Listed below are 7 point defects in crystals that contain sodium with their maximum gap near the Fermi level and maximum atomic spin moment, as obtained from r2SCAN calculations in VASP 6.6.1. All structures had been relaxed with PBEsol before these calculations.

```
crystal,crystal structure,defect,max. gap near the Fermi level (eV),max. spin moment of an atom (μB)
NaHO,P2_1/m,"H vacancy, cell of 23 atoms",2.5,0.7
NaBF4,Cmcm,"Na vacancy, cell of 35 atoms",9.1,0.1
BaNa2S2,P-3m1,"Na vacancy, cell of 29 atoms",3.6,0.1
NaInSe2,R-3m,14.3% Ti,1.1,0.8
Cs2NaAlCl6,Fm-3m,"H interstitial, cell of 31 atoms",1.8,0.2
NaCoO2,R-3m,"Co vacancy, cell of 27 atoms",0.8,0.3
Na2SO4,Cmcm,"Na vacancy (6-fold site), cell of 27 atoms",5.9,0.1
```

A larger maximum gap near the Fermi level mostly goes with a smaller maximum atomic spin moment in this set. The tendency does not hold in every case. Compare the H vacancy in NaHO and the H interstitial in Cs2NaAlCl6: the former has the larger maximum gap near the Fermi level (2.5 eV against 1.8 eV), but its maximum atomic spin moment is larger (0.7 μB against 0.2 μB).